**Calculated change in volume per atom, distance to the site's neighbours and maximum gap near the Fermi level of sulfur-doped crystals**

Calculated values of the change in volume per atom, distance to the site's neighbours and maximum gap near the Fermi level are reported here for 10 sulfur-doped crystals. All calculations were carried out in Quantum ESPRESSO 7.5 at the PBEsol level.

<table>
<tr><th>crystal</th><th>crystal structure</th><th>defect</th><th>change in volume (%)</th><th>mean distance to neighbours (Å)</th><th>max. gap near the Fermi level (eV)</th></tr>
<tr><td>Ga2InAsP2</td><td>P3m1</td><td>S-doped, cell of 24 atoms</td><td>1.15</td><td>2.4983</td><td>0.33</td></tr>
<tr><td>ScIn5N6</td><td>R3</td><td>S-doped, cell of 24 atoms</td><td>4.70</td><td>2.5320</td><td>0.46</td></tr>
<tr><td>GaInP2</td><td>P-4m2</td><td>S-doped, cell of 32 atoms</td><td>0.87</td><td>2.5373</td><td>0.76</td></tr>
<tr><td>Al2AsP</td><td>R3m</td><td>S-doped, +1.5% biaxial strain in the (0001) plane, cell of 28 atoms</td><td>-0.99</td><td>2.4467</td><td>1.29</td></tr>
<tr><td>Al2GaN3</td><td>I4/mmm</td><td>S-doped, cell of 30 atoms</td><td>6.38</td><td>2.2718</td><td>1.65</td></tr>
<tr><td>Li3NbO4</td><td>I-43m</td><td>S-doped, cell of 32 atoms</td><td>5.61</td><td>2.3920</td><td>3.11</td></tr>
<tr><td>AlN</td><td>rock salt</td><td>S-doped, cell of 32 atoms</td><td>6.30</td><td>2.2335</td><td>3.15</td></tr>
<tr><td>SrHF</td><td>I-4m2</td><td>S-doped, +0.75% biaxial strain in the (001) plane, cell of 24 atoms</td><td>3.98</td><td>2.6979</td><td>3.48</td></tr>
<tr><td>RbK2Cl3</td><td>I4/mmm</td><td>S-doped, cell of 30 atoms</td><td>0.55</td><td>3.2151</td><td>3.80</td></tr>
<tr><td>LiHF2</td><td>R-3m</td><td>S-doped, cell of 32 atoms</td><td>7.50</td><td>1.4753</td><td>4.63</td></tr>
</table>

A tendency is seen for the change in volume per atom to fall as the distance to the site's neighbours rises: a larger distance to the site's neighbours mostly goes with a smaller change in volume per atom. Against the trend, a larger distance to the site's neighbours is found for S-doped SrHF than for S-doped Al2AsP (2.6979 Å and 2.4467 Å), whereas the change in volume per atom of S-doped SrHF is larger: 3.98 %, compared with -0.99 %.

For the 3 entries that contain phosphorus, the mean change in volume per atom comes to 0.34 %. The other entries give a mean of 5.00 %. For S-doped Ga2InAsP2 and S-doped ScIn5N6, the distances to the site's neighbours of 2.4983 Å and 2.5320 Å are close, whereas the changes in volume per atom, 1.15 % and 4.70 %, are not. Of all entries, S-doped LiHF2 has the largest change in volume per atom, at 7.50 %, while S-doped Al2AsP has the smallest, at -0.99 %.